The values below are calculated with PBEsol in GPAW 26.7.0 and cover the surface energy and work function of 16 films that contain sodium.

\begin{tabular}{lrrrr}
\hline
crystal & crystal structure & film & surface energy (J/m²) & work function (eV) \\
\hline
Na3Bi(110) & Fm-3m & 16.1 Å & 0.37 & 3.32 \\
NaAuPb(110) & Fmmm & 9.8 Å & 0.49 & 3.34 \\
NaCrSe2(11-20) & R-3m & 5.6 Å & 0.77 & 4.00 \\
NaAgO(110) & half-Heusler & 7.9 Å & 0.17 & 3.27 \\
Na3P(10-10) & P6\_3/mmc & 8.5 Å & 0.75 & 3.01 \\
NaSn2(100) & Fmmm & 9.3 Å & 0.32 & 3.41 \\
NaCo2AgO4(010) & C2/m & 4.3 Å & 1.41 & 3.96 \\
NaLaZn2Ag2(010) & Cm & 4.7 Å & 0.90 & 3.50 \\
NaGa4(100) & I4/mmm & 4.2 Å & 0.66 & 3.67 \\
NaSnS2(11-20) & R-3m & 3.8 Å & 0.36 & 4.35 \\
NaAs(100) & P2\_12\_12\_1 & 8.9 Å & 0.53 & 3.44 \\
NaMo3Se3(0001) & P6\_3/m & 6.7 Å & 1.08 & 4.25 \\
NaMoF6(001) & Fm-3m & 12.5 Å & 0.08 & 5.47 \\
NaNbSe2(11-20) & P6\_3/mmc & 5.3 Å & 0.94 & 4.11 \\
NaAlSi(100) & P4/nmm & 16.4 Å & 0.66 & 3.43 \\
NaLi6Sc(10-10) & R-3m & 5.8 Å & 0.42 & 2.81 \\
\hline
\end{tabular}

Knowing the work function of a crystal here says little about its surface energy.